The bulk modulus and mean nearest-neighbour distance of crystals of the CsCl type

This table contains 11 crystals of the CsCl type together with their bulk modulus and mean nearest-neighbour distance. None of the values were taken from elsewhere, since I calculated all of them with PBEsol in Quantum ESPRESSO.

| crystal | bulk modulus (GPa) | mean nearest-neighbour distance (Å) |
|---|---|---|
| TiRe | 247.7 | 2.6692 |
| ZnRe | 247.3 | 2.6006 |
| RuGe | 236.4 | 2.5974 |
| AlPt | 203.3 | 2.6479 |
| AlCo | 195.9 | 2.4425 |
| YAl | 67.3 | 3.0866 |
| LaIn | 54.4 | 3.3727 |
| CaAg | 43.4 | 3.1503 |
| LiSc | 37.7 | 2.9892 |
| SrHg | 33.3 | 3.3950 |
| SrLi | 12.9 | 3.6281 |

At the top of the range for mean nearest-neighbour distance is SrLi with 3.6281 Å, and at the bottom is AlCo with 2.4425 Å. Crystals with a higher bulk modulus mostly have a smaller mean nearest-neighbour distance, though this is a tendency and not a strict rule. I noticed at least one case that does not fit. With 247.7 GPa, the bulk modulus of TiRe is higher than the 195.9 GPa of AlCo, but the mean nearest-neighbour distance of TiRe is larger, at 2.6692 Å against 2.4425 Å.